Calculations with PBEsol, carried out in VASP, provided the Fermi velocity and formation energy of the 6 crystals that contain phosphorus given in the table. Unlike the other columns, the mean atomic mass is not obtained from the calculations but from the formula of each crystal.

| crystal | mean Fermi velocity (×10⁵ m/s) | mean atomic mass (u) | formation energy (eV/atom) |
|---|---|---|---|
| BSbAsP (R3m) | 12.8 | 59.6 | −0.01 |
| Ga2PBr (P4/mmm) | 7.5 | 62.6 | 0.06 |
| GaSbP2 (P-4m2) | 5.5 | 63.4 | 0.16 |
| Co2BiP (P-6m2) | 4.5 | 89.5 | −0.16 |
| VCrP2 (P-3m1) | 3.1 | 41.2 | −0.77 |
| NiAgPCl (R3m) | 2.3 | 58.2 | −0.19 |

- Of the crystals listed, GaSbP2 has the highest formation energy (0.16 eV/atom) and VCrP2 the lowest formation energy (−0.77 eV/atom).
- In general, a higher formation energy is accompanied by a higher Fermi velocity.
- This trend is not followed by GaSbP2 and BSbAsP. For GaSbP2, the formation energy is 0.16 eV/atom and the Fermi velocity is 5.5 ×10⁵ m/s, while for BSbAsP they are −0.01 eV/atom and 12.8 ×10⁵ m/s. Thus the formation energy of GaSbP2 is higher, but its Fermi velocity is lower.